Table of ionisation energy, electron affinity, minimum direct gap and mean nearest-neighbour distance for single layers that contain tellurium

The ionisation energy, electron affinity, minimum direct gap and mean nearest-neighbour distance given below were computed for 9 single layers that contain tellurium at the r2SCAN level, with the unnamed plane-wave code used for all runs.

| crystal | ionisation energy (eV) | electron affinity (eV) | minimum direct gap (eV) | mean nearest-neighbour distance (Å) |
|---|---|---|---|---|
| ScTeCl | 7.3 | 4.901 | 2.43 | 2.45 |
| Sc6Te4Se4S | 5.8 | 4.960 | 1.40 | 2.74 |
| Y2Sb4Te9 | 5.4 | 4.190 | 1.27 | 3.00 |
| Sc2SnTe4 | 5.3 | 4.516 | 1.15 | 2.96 |
| BiSb3Te4Se2 | 5.2 | 4.344 | 1.13 | 2.97 |
| MoTeSe | 5.2 | 3.891 | 1.33 | 2.61 |
| Sc2Sb4Te9 | 5.2 | 4.141 | 1.06 | 2.96 |
| In2Sb4Te9 | 5.1 | 4.793 | 0.31 | 2.98 |
| Sn3BiSb5Te12 | 5.0 | 4.203 | 0.90 | 3.06 |

- Where a crystal has a larger mean nearest-neighbour distance than another, its minimum direct gap is in most cases smaller.
- Exceptions exist, such as Y2Sb4Te9 compared with Sc2Sb4Te9. The mean nearest-neighbour distance of Y2Sb4Te9 (3.00 Å) is larger than that of Sc2Sb4Te9 (2.96 Å), but its minimum direct gap (1.27 eV) is larger than 1.06 eV.
- Y2Sb4Te9 and In2Sb4Te9 have almost the same mean nearest-neighbour distance (3.00 Å and 2.98 Å), but clearly differ in minimum direct gap (1.27 eV and 0.31 eV).